For 9 crystals of space group Pmm2 we calculated the Debye temperature, maximum zone-centre phonon frequency without LO shift and Young's modulus with PET-MAD-S 1.6, using UPET 0.3.1, and collected the results in the table below.

| crystal | elastic Debye temperature (K) | max. phonon at Γ, no LO shift (cm⁻¹) | Young's modulus (GPa) |
|---|---|---|---|
| Hg4TeSe3 | 133.1 | 164.68 | 33.21 |
| MgCdHg2S4 | 187.1 | 345.16 | 40.42 |
| HfTi2TaN4 | 652.7 | 695.82 | 456.69 |
| ZnAg6Sn | 197.6 | 161.56 | 62.83 |
| Zn2PdRu | 334.2 | 258.56 | 156.42 |
| MgCdHg2Te4 | 136.4 | 249.47 | 30.11 |
| AlGaBiN | 251.6 | 742.76 | 74.62 |
| MgCdHg2Se4 | 164.9 | 279.44 | 38.20 |
| Al3Ga3AsP5 | 440.9 | 452.19 | 116.18 |

Across the table, a higher Debye temperature tends to go with a higher Young's modulus. MgCdHg2Te4 and Hg4TeSe3 go against this tendency. MgCdHg2Te4 has the higher Debye temperature of the two (136.4 K against 133.1 K), yet its Young's modulus (30.11 GPa) is lower than that of Hg4TeSe3 (33.21 GPa). Of the crystals in the table, 4 contain mercury. Their Debye temperature averages 155.4 K, while the other crystals average 375.4 K.